### Young's modulus, maximum zone-centre phonon frequency without LO shift and Debye temperature of crystals that contain tellurium

Each row gives the calculated Young's modulus, maximum zone-centre phonon frequency without LO shift and Debye temperature of one of 7 crystals that contain tellurium (LDA, CP2K).

```
crystal	Young's modulus (GPa)	max. phonon at Γ, no LO shift (cm⁻¹)	elastic Debye temperature (K)
Ge2Sn2TeSe3 (P4/mmm)	93.99	147	278.17
GeAs2Te3S (R3m)	70.69	234	243.28
ZnGeTe2 (R-3m)	75.25	168	237.35
Pb4TeSe2S (Pmmm)	82.52	180	213.27
Pb7TeSe6 (C2/m)	83.87	143	213.21
ZnHg2Te3 (Imm2)	47.43	183	163.12
Hg2TeS (R3m)	36.77	251	140.94
```

Hg2TeS has the highest maximum zone-centre phonon frequency without LO shift in the table, 251 cm⁻¹, and Pb7TeSe6 the lowest, 143 cm⁻¹. Broadly, maximum zone-centre phonon frequency without LO shift and Young's modulus run opposite, so a higher maximum zone-centre phonon frequency without LO shift usually means a lower Young's modulus.

The trend fails for Ge2Sn2TeSe3 against Pb7TeSe6. With the higher maximum zone-centre phonon frequency without LO shift (147 cm⁻¹ against 143 cm⁻¹), Ge2Sn2TeSe3 has the higher Young's modulus (93.99 GPa against 83.87 GPa). The maximum zone-centre phonon frequency without LO shift hardly separates Pb4TeSe2S (180 cm⁻¹) from ZnHg2Te3 (183 cm⁻¹), but the Young's modulus does: 82.52 GPa against 47.43 GPa.